A comparison of surface energy and mean nearest-neighbour distance across films that contain rhenium

Using MACE-MPA-0 in MACE, I worked out the surface energy and mean nearest-neighbour distance for 10 films that contain rhenium, and these calculated values make up the table below.

| crystal | crystal structure | film | surface energy (J/m²) | mean nearest-neighbour distance (Å) |
|---|---|---|---|---|
| NbReGe4(100) | C2/m | 12.4 Å | 0.9 | 2.678 |
| ReW3(010) | Immm | 4.4 Å | 2.9 | 2.624 |
| MgReN2(11-20) | P6_3/mmc | 7.2 Å | 1.2 | 2.051 |
| Li2IrReO6(11-20) | R-3 | 7.7 Å | 0.9 | 1.879 |
| ReB2(10-10) | P6_3/mmc | 7.5 Å | 2.6 | 1.923 |
| ReMo4(100) | C2/m | 12.7 Å | 3.0 | 2.630 |
| CoReSi2(001) | P2_1 | 9.3 Å | 2.5 | 2.371 |
| CrRe2(0001) | P-3m1 | 19.7 Å | 2.3 | 2.620 |
| VReB4(11-20) | P-6m2 | 8.6 Å | 2.8 | 1.868 |
| ReW4(0001) | R-3m | 4.5 Å | 3.6 | 2.527 |

Of the crystals in the table, NbReGe4(100) has the largest mean nearest-neighbour distance (2.678 Å) and VReB4(11-20) has the smallest mean nearest-neighbour distance (1.868 Å). In this table there is no clear relationship between the mean nearest-neighbour distance and the surface energy.